Computed values for crystals of space group Immm: shear modulus, bulk modulus, minimum optical phonon frequency and volume per atom

Here is what I got for 6 crystals of space group Immm. The table lists their shear modulus, bulk modulus, minimum optical phonon frequency and volume per atom, all calculated with SevenNet-l3i5+D3(BJ) in SevenNet.

```
crystal    shear modulus (GPa)  bulk modulus (GPa)  min. optical phonon at Γ (cm⁻¹)  volume per atom (Å³)
Mg4HgO5                     67                 156                           -79.66                10.642
CaMg4O5                     99                 140                           137.75                10.264
Hf2GeSnO8                   96                 206                            67.25                11.777
Mg4ZnO5                     99                 156                           139.67                 9.445
Zr3HfO8                     87                 206                            69.71                12.997
Mg4CdO5                     89                 155                           100.72                10.241
```

I see a tendency for a higher minimum optical phonon frequency to come with a smaller volume per atom, with a few entries that don't follow it. One case that doesn't fit is Zr3HfO8 compared with Mg4HgO5. The minimum optical phonon frequency of Zr3HfO8 is 69.71 cm⁻¹ and that of Mg4HgO5 is -79.66 cm⁻¹, but the volume per atom of Zr3HfO8 (12.997 Å³) is larger than the 10.642 Å³ of Mg4HgO5.

I should point out the negative entries in the table. They are imaginary phonon frequencies, and they show that the structure is not stable in this form.